# Results for point defects in crystals that contain nitrogen: change in volume per atom and distance to the site's neighbours

The following table lists 10 point defects in crystals that contain nitrogen together with their change in volume per atom and distance to the site's neighbours, values that were obtained from PET-OMat-S calculations carried out in UPET 0.3.1.

```
crystal    crystal structure                                                                defect  change in volume (%)  mean distance to neighbours (Å)
SiGe5N8                 R-3m                                             B-doped, cell of 28 atoms                 −3.34                             1.74
InN                rock salt                                                               6.25% V                 −1.53                             2.21
In3AsN2               P6_3mc                                                                25% Si                 −0.96                             2.63
TaNb2N3                P-6m2                                            Ti-doped, cell of 24 atoms                 −0.91                             2.23
ScAlInN3                P3m1  Ti-doped, −1.5% biaxial strain in the (0001) plane, cell of 24 atoms                 −0.85                             2.20
GaN                 wurtzite                                            Al-doped, cell of 36 atoms                 −0.55                             1.91
Sc4InN5                 R-3m                                                              6.25% Zr                  0.37                             2.24
WMoN2                   Pmm2                                                                 25% S                 10.28                             2.35
Sc2AlN3                P-3m1                                                              16.7% Si                 11.40                             2.76
Ta3Nb3CN5               P4mm                                                                20% Se                 13.55                             2.76
```

Looking across the table, the distance to the site's neighbours is mostly larger where the change in volume per atom is larger, even if this does not hold for every pair of crystals. The comparison between Al-doped GaN and In3AsN2 with 25% Si does not fit this picture. The change in volume per atom of Al-doped GaN is −0.55 %, larger than the −0.96 % of In3AsN2 with 25% Si, but the distance to the site's neighbours of Al-doped GaN is smaller, at 1.91 Å compared with 2.63 Å.